## Band gaps of crystals that contain indium

The table collects G0W0@PBE results from VASP for the band gaps of 12 crystals that contain indium. Before these calculations, the crystal structures are relaxed with PBEsol. We take the mean atomic mass from the formula, so it does not depend on the calculations.

| crystal | band gap (eV) | mean atomic mass (u) |
|---|---|---|
| InTlS2 (P6_3/mmc) | 0.585 | 96 |
| GaIn3S4 (Pm) | 1.844 | 68 |
| GaIn2P3 (I-4m2) | 1.500 | 65 |
| Al5InAs6 (Cm) | 1.929 | 58 |
| Al5InAs4P2 (Pmm2) | 1.810 | 51 |
| YGa2InO6 (P-3m1) | 3.410 | 44 |
| InAlN2 (P4/mmm) | 2.274 | 42 |
| Ga2InBN4 (P3m1) | 1.655 | 40 |
| Al4GaInP6 (P3m1) | 1.820 | 40 |
| ScGa2InO6 (R3) | 4.359 | 40 |
| AlInO3 (P6_3/mmc) | 4.082 | 38 |
| InB3N4 (P-43m) | 4.558 | 25 |

With 4.558 eV, InB3N4 tops the table in band gap, and InTlS2 comes last with 0.585 eV. The band gap and the mean atomic mass run in opposite directions, with a larger band gap generally going with a lower mean atomic mass. Compared with Ga2InBN4, Al5InAs6 has a larger band gap (1.929 eV against 1.655 eV) but a higher mean atomic mass (58 u against 40 u), contrary to the trend. Crystals that contain oxygen, 3 in number, reach a mean band gap of 3.950 eV, while the others reach 1.997 eV.